The table lists the longitudinal speed of sound and elastic constant C11 of 11 crystals that contain selenium, calculated with PBEsol+D3 in SIESTA 5.4.2.

```
crystal,longitudinal speed of sound (km/s),C11 (GPa)
GaTlSe2 (I4/mcm),2.996,56
AlTlSe2 (I4/mcm),3.132,56
Cd2HgTe2Se (I-4m2),3.213,72
Mg2HgTe2Se (I-4m2),3.303,66
Cd4TeSe3 (P-43m),3.612,68
MgGaInSe4 (R3m),3.613,77
CdHgSeS (P3m1),3.622,97
ZnCdSe2 (R3m),3.907,89
ZnCdSe2 (P3m1),3.909,83
MgCdSe2 (R3m),3.965,78
MgCd3Se2S2 (P3m1),4.108,83
```

There is a tendency for the longitudinal speed of sound to be higher when the elastic constant C11 is higher. CdHgSeS and MgCdSe2 go against this tendency. CdHgSeS has the higher elastic constant C11 (97 GPa against 78 GPa), yet its longitudinal speed of sound is lower: 3.622 km/s against 3.965 km/s. Averaged over the 7 crystals that contain cadmium, the elastic constant C11 is 81 GPa. For the rest it is 64 GPa.